For 7 crystals that contain potassium, the effective hole mass and band gap were calculated with PW91 in SIESTA, and the results are collected in the following table. The geometries had been obtained in advance by relaxation with PBEsol.

```json
[
  {"crystal": "KMnAuS2", "structure": "I-4m2", "hole mass (mₑ)": 1.6, "band gap (eV)": 0.5},
  {"crystal": "KNaI2", "structure": "R-3m", "hole mass (mₑ)": 0.9, "band gap (eV)": 4.0},
  {"crystal": "KBiO2", "structure": "R-3m", "hole mass (mₑ)": 2.1, "band gap (eV)": 0.9},
  {"crystal": "K4BiPCl12", "structure": "R-3m", "hole mass (mₑ)": 2.0, "band gap (eV)": 0.8},
  {"crystal": "KAsO2", "structure": "R-3m", "hole mass (mₑ)": 2.0, "band gap (eV)": 0.5},
  {"crystal": "KMnAgS2", "structure": "I-4m2", "hole mass (mₑ)": 1.7, "band gap (eV)": 0.8},
  {"crystal": "K4NbBiCl12", "structure": "R-3m", "hole mass (mₑ)": 2.3, "band gap (eV)": 0.7}
]
```

When the entries are compared, no systematic connection is found between the effective hole mass and the band gap. When the 3 crystals that contain bismuth are taken separately, their effective hole masses average 2.1 mₑ. The other crystals average 1.6 mₑ. It should be kept in mind that these calculations say nothing about whether all of the crystals can be made. Some of them exist only on paper.